Survey of crystals with the wurtzite structure: band gap, lattice parameter c and mean nearest-neighbour distance

Below are 12 crystals with the wurtzite structure with their band gap, lattice parameter c and mean nearest-neighbour distance. Every value comes from a WC calculation in Quantum ESPRESSO 7.5.

```
crystal  band gap (eV)   c (Å)  mean nearest-neighbour distance (Å)
GaN                1.8  5.1956                               1.9493
CdTe               0.7  7.5330                               2.8169
InP                0.6  6.8245                               2.5484
SiGe               0.3  6.4452                               2.3941
NbN                0.0  5.9824                               1.9735
WN                 0.0  6.4267                               1.9938
InN                0.0  5.7132                               2.1556
WAs                0.0  8.8563                               2.5431
InSb               0.0  7.5583                               2.8184
WP                 0.0  8.1532                               2.3936
HgTe               0.0  7.5730                               2.8302
WC                 0.0  5.9911                               1.9769
```

Crystals with a larger lattice parameter c mostly have a larger mean nearest-neighbour distance as well. WAs and InSb go against the tendency. With 8.8563 Å against 7.5583 Å, the lattice parameter c of WAs is larger, while its mean nearest-neighbour distance, 2.5431 Å, is smaller than that of InSb, 2.8184 Å. Another exception: WP has a larger lattice parameter c than CdTe (8.1532 Å against 7.5330 Å), yet its mean nearest-neighbour distance is smaller, 2.3936 Å compared with 2.8169 Å.